Below, 10 niobium-doped crystals are compared by their density of states near the Fermi level and change in volume per atom. Every entry is a calculated result, obtained with PBEsol in the unnamed plane-wave code.

```
crystal  crystal structure                      defect  DOS within 0.4 eV of the Fermi level (states/eV per atom)  change in volume (%)
TaAl3               I4/mmm  Nb-doped, cell of 36 atoms                                                        0.2                   0.1
HfTa4C5               R-3m  Nb-doped, cell of 40 atoms                                                        0.3                  -0.5
Hf4TiN5             I4/mmm  Nb-doped, cell of 50 atoms                                                        0.3                  -0.3
Au5Sn                  R32  Nb-doped, cell of 24 atoms                                                        0.4                   0.2
TaMoN2                 P-6  Nb-doped, cell of 36 atoms                                                        0.5                   0.3
Bi                    R-3m  Nb-doped, cell of 32 atoms                                                        0.5                  -5.5
Mo3Ge                Pm-3n  Nb-doped, cell of 32 atoms                                                        0.5                   0.4
TiAl                  C2/m  Nb-doped, cell of 36 atoms                                                        0.7                   0.3
PtMo3                Pm-3n  Nb-doped, cell of 32 atoms                                                        1.0                   0.4
V3Ni                 Pm-3n  Nb-doped, cell of 32 atoms                                                        1.3                   1.3
```

The change in volume per atom ranges from -5.5 % for Nb-doped Bi to 1.3 % for Nb-doped V3Ni. In general, the change in volume per atom rises with the density of states near the Fermi level, though not in every case. Nb-doped Bi and Nb-doped TaAl3 run against this tendency. Nb-doped Bi has the higher density of states near the Fermi level (0.5 states/eV per atom against 0.2 states/eV per atom), yet its change in volume per atom is smaller (-5.5 % against 0.1 %).